The 12 crystals of space group P2_1/c in the table come with their formation energy, volume per atom and band gap. These are r2SCAN results from VASP 6.6.1. Mean atomic masses were not calculated. They were taken from the formulas.

```
crystal   formation energy (eV/atom)  mean atomic mass (u)  volume per atom (Å³)  band gap (eV)
TaFeO4                         -2.48                 50.13                 11.21            0.6
Mg3WO6                         -2.76                 35.27                 10.19            3.6
PdPtTe4                        -0.29                135.32                 24.63            0.0
RuAs4                          -0.22                 80.15                 18.88            0.3
TaSeN                          -0.83                 91.31                 14.63            0.0
Pt5Te4                         -0.35                165.09                 21.83            0.0
K2TiCl6                        -2.07                 37.64                 26.41            2.5
Ca2MgWO6                       -3.04                 38.43                 11.61            3.8
TiO2                           -3.33                 26.62                  9.70            2.7
Al4RuOs                        -0.61                 66.54                 13.88            0.0
Ca3WO6                         -3.08                 40.01                 12.96            3.6
AgPbAsS3                       -0.36                 81.03                 23.61            1.6
```

K2TiCl6 has the largest volume per atom here (26.41 Å³). TiO2 has the smallest (9.70 Å³). Crystals with a higher formation energy mostly have a larger volume per atom as well. An example against the trend: RuAs4 has a formation energy of -0.22 eV/atom, K2TiCl6 one of -2.07 eV/atom. The volume per atom of RuAs4 is 18.88 Å³, which is smaller than 26.41 Å³ for K2TiCl6. 5 crystals in the table contain oxygen. Their mean volume per atom is 11.13 Å³, compared with 20.55 Å³ for the remaining ones.